Below are mean nearest-neighbour distance and band gap for 10 crystals that contain sodium. The values come from PBE calculations run in the unnamed plane-wave code.

| crystal | structure | mean nearest-neighbour distance (Å) | band gap (eV) |
|---|---|---|---|
| Na2Ga | I4/mcm | 3.053 | 0.000 |
| NaPt4Sb2 | R-3m | 2.747 | 0.000 |
| Na8MgIn3Pb4 | P-6m2 | 3.212 | 0.000 |
| NaTa3Zn2O10 | P4/mmm | 2.055 | 0.171 |
| Na5Li2AgO4 | C2/m | 2.145 | 1.081 |
| NaCa2Nb3O10 | P4/mmm | 2.070 | 1.656 |
| Na2O | antifluorite | 2.421 | 1.893 |
| NaTaO3 | R3c | 2.047 | 2.867 |
| NaHf2HO5 | Cm | 1.822 | 2.985 |
| NaNO3 | R-3c | 1.500 | 3.037 |

- Na8MgIn3Pb4 has the largest mean nearest-neighbour distance in the table, 3.212 Å. NaNO3 has the smallest, 1.500 Å.
- Mostly, the mean nearest-neighbour distance is smaller in crystals whose band gap is larger.
- The tendency does not always hold. For Na2O, the band gap is larger than for NaTa3Zn2O10 (1.893 eV against 0.171 eV), and still its mean nearest-neighbour distance is larger (2.421 Å against 2.055 Å).

Such calculations leave open whether all of these crystals can be made. Some of them exist only on paper.